This update covers 14 crystals of four elements, with the bulk modulus and minimum direct gap of each calculated with PBE+D3(BJ) in CP2K 2026.2.

```
crystal	structure	bulk modulus (GPa)	minimum direct gap (eV)
GaBSbAs	R3m	78.88	0.805
AlGaInP3	Imm2	78.08	1.474
AlInAsP	Pmm2	69.14	1.026
GaInAsP	R3m	65.55	0.270
AlGaSbAs	Pmm2	59.75	0.335
Cd3HgSe2S2	Pmm2	54.20	0.306
AlInSbAs	Pmm2	54.07	0.187
Cd2HgSeS2	P3m1	53.37	0.184
Cd4TeSeS2	Pm	50.33	0.262
MgAlSe2I	P2/m	36.26	1.401
RbGeIBr2	P4/mmm	24.21	0.229
RbSnIBr2	P4/mmm	20.01	0.152
RbSrIBr2	P4/mmm	17.47	3.880
AlPTe2S2	C2	15.23	0.392
```

Across these crystals, the bulk modulus does not follow the minimum direct gap in any obvious direction. The 3 crystals that contain bromine have a mean bulk modulus of 20.56 GPa, compared with 55.90 GPa for the rest. Of the crystals in the table, GaBSbAs has the highest bulk modulus, at 78.88 GPa, and AlPTe2S2 the lowest, at 15.23 GPa.